**Table of volume per atom, formation energy and shear modulus for crystals of 5 elements**

MACE calculations with MACE-MPA-0 supplied the volume per atom, formation energy and shear modulus of the 13 crystals of 5 elements tabulated below. Only the formula is needed for the mean atomic mass, which is therefore not a result of the calculations.

\begin{tabular}{lrrrr}
\hline
crystal & volume per atom (Å³) & formation energy (eV/atom) & shear modulus (GPa) & mean atomic mass (u) \\
\hline
Mg8Hg4Te7Se4S (P3m1) & 32.4 & -0.729 & 14.0 & 93 \\
Ga2In2SbAs2P (Pmm2) & 27.3 & -0.233 & 25.5 & 84 \\
NaLiNbSbS6 (R3) & 24.6 & -0.708 & 10.8 & 44 \\
Ga6In2SbAsP6 (Cm) & 23.7 & -0.303 & 34.6 & 64 \\
Ba4NbRuPb2O12 (I4/mmm) & 15.6 & -2.160 & 57.2 & 67 \\
Y2Fe2Ni6CuPt (P-6m2) & 14.6 & -0.298 & 65.2 & 75 \\
KSrNbSbO6 (F-43m) & 14.1 & -2.332 & 62.0 & 44 \\
Ba2SrHf2TiO9 (Cmmm) & 14.0 & -3.426 & 97.5 & 61 \\
Ni2PdRuSi2Ge2 (Pm) & 13.9 & -0.447 & 66.4 & 66 \\
TaNbAl2Pb4O12 (I4/mmm) & 12.8 & -2.290 & 93.6 & 67 \\
HfTa2NbV2C4 (Pm) & 12.3 & -0.530 & 109.7 & 78 \\
CdCu3SiSnO8 (R3m) & 11.7 & -1.300 & 29.7 & 41 \\
HfSiGe2Sn4O16 (Fmmm) & 11.3 & -2.082 & 97.9 & 45 \\
\hline
\end{tabular}

The shear modulus and the volume per atom mostly move in opposite directions in this table. Against the trend, Y2Fe2Ni6CuPt combines a higher shear modulus than CdCu3SiSnO8 (65.2 GPa versus 29.7 GPa) with a larger volume per atom (14.6 Å³ versus 11.7 Å³). Between NaLiNbSbS6, at 10.8 GPa, and HfTa2NbV2C4, at 109.7 GPa, lie all other shear moduli of the table.